# Maximum shift of a host atom and density of states near the Fermi level across point defects in crystals that contain mercury

The table lists maximum shift of a host atom and density of states near the Fermi level for 9 point defects in crystals that contain mercury, all computed with PBE in VASP 6.6.1.

```
crystal        crystal structure                                      defect  max. shift of a host atom (Å)  DOS within 0.4 eV of the Fermi level (states/eV per atom)
Hg2PBr                       R3m  Hg vacancy (3-fold site), cell of 27 atoms                            0.9                                                      0.196
Hg                        P6/mmm           Hg interstitial, cell of 28 atoms                            0.6                                                      0.202
MgHgB4C4                    P2/m   B vacancy (site 2 of 2), cell of 39 atoms                            1.6                                                      0.246
HgPd                      P4/mmm                Hg vacancy, cell of 31 atoms                            0.2                                                      0.288
LiHg3                   P6_3/mmc         Li-on-Hg antisite, cell of 24 atoms                            0.3                                                      0.309
Ba2Ca2Cu3HgO8             P4/mmm                Ca vacancy, cell of 31 atoms                            0.2                                                      0.319
Mg5Hg3                  P6_3/mcm  Mg vacancy (8-fold site), cell of 31 atoms                            0.2                                                      0.367
MnHg                   CsCl type         Mn-on-Hg antisite, cell of 32 atoms                            0.1                                                      0.685
Ti3Hg                      Pm-3n         Hg-on-Ti antisite, cell of 32 atoms                            0.2                                                      1.193
```

At 1.193 states/eV per atom, the density of states near the Fermi level of the Hg-on-Ti antisite in Ti3Hg is the highest here. The density of states near the Fermi level of the Hg vacancy in Hg2PBr, 0.196 states/eV per atom, is the lowest. Crystals with a higher density of states near the Fermi level mostly have a smaller maximum shift of a host atom. An exception: the B vacancy in MgHgB4C4 has a higher density of states near the Fermi level than the Hg vacancy in Hg2PBr (0.246 states/eV per atom, 0.196 states/eV per atom), and still its maximum shift of a host atom is larger (1.6 Å, 0.9 Å).